# Computed density and band gap of selected crystals of space group P3m1

Below are the density and band gap of 8 crystals of space group P3m1. They were calculated, not measured. The method was vdW-DF, and the program was SIESTA. The mean atomic mass is not a result of the calculations. It follows from the formula.

| crystal | mean atomic mass (u) | density (g/cm³) | band gap (eV) |
|---|---|---|---|
| NbSi2C3 | 30.9 | 4.20 | 0.00 |
| MoSi2C3 | 31.4 | 4.44 | 0.00 |
| RbKGeF6 | 34.6 | 3.52 | 5.25 |
| CsRbGeF6 | 45.0 | 4.07 | 5.30 |
| WSi2C3 | 46.0 | 6.52 | 0.00 |
| MgCdS2 | 50.2 | 3.28 | 1.99 |
| MgCdSe2 | 73.7 | 4.17 | 1.36 |
| MgCdTe2 | 98.0 | 4.46 | 1.27 |

The series MgCdS2 1.99 eV, MgCdSe2 1.36 eV, MgCdTe2 1.27 eV follows one group of the periodic table downward. Each step lowers the band gap. Where the density is higher, the band gap is mostly smaller. CsRbGeF6 and MgCdS2 go against this tendency. CsRbGeF6 has the higher density, 4.07 g/cm³ against 3.28 g/cm³. Yet its band gap is larger, 5.30 eV against 1.99 eV. The mean band gap is 0.00 eV for the 3 crystals that contain carbon. For the rest it is 3.03 eV.